Below are 18 crystals that contain gold. The columns give their formation energy and mean nearest-neighbour distance. These values come from r2SCAN calculations in VASP 6.6.1.

| crystal | structure | formation energy (eV/atom) | mean nearest-neighbour distance (Å) |
|---|---|---|---|
| MgAu | CsCl type | −0.63 | 2.8290 |
| Au2SnBi | P-6m2 | −0.06 | 2.8506 |
| AgAu | WC type | −0.05 | 2.9040 |
| AlInAu2Sb4 | P222 | 0.07 | 2.8258 |
| InAgAu | R3m | −0.02 | 2.8759 |
| AuSn8Sb | C222 | 0.13 | 2.9350 |
| Al2AgAuO4 | P-6m2 | −2.18 | 1.9666 |
| CuAuSnBi | P3m1 | −0.01 | 2.7039 |
| Ag3Au | Cu3Au type | −0.06 | 2.9052 |
| ThAu | Cmcm | −0.69 | 3.0220 |
| Au3Pb | Fm-3m | 0.04 | 2.9826 |
| GaAu2 | I4/mmm | −0.07 | 2.7868 |
| AlCu2Au | Heusler | −0.18 | 2.6119 |
| Mg4AgAu3 | Im-3m | −0.53 | 2.8320 |
| CuAgAu4Sn6 | R3 | −0.07 | 2.7472 |
| GaAuPd2 | P4_2/mmc | −0.42 | 2.6572 |
| YInAu2 | Heusler | −0.79 | 3.0109 |
| InAuSn3 | Cc | −0.03 | 2.8744 |

AuSn8Sb has the highest formation energy in the table, at 0.13 eV/atom. Al2AgAuO4 has the lowest, at −2.18 eV/atom. No clear link between the formation energy and the mean nearest-neighbour distance appears in this table.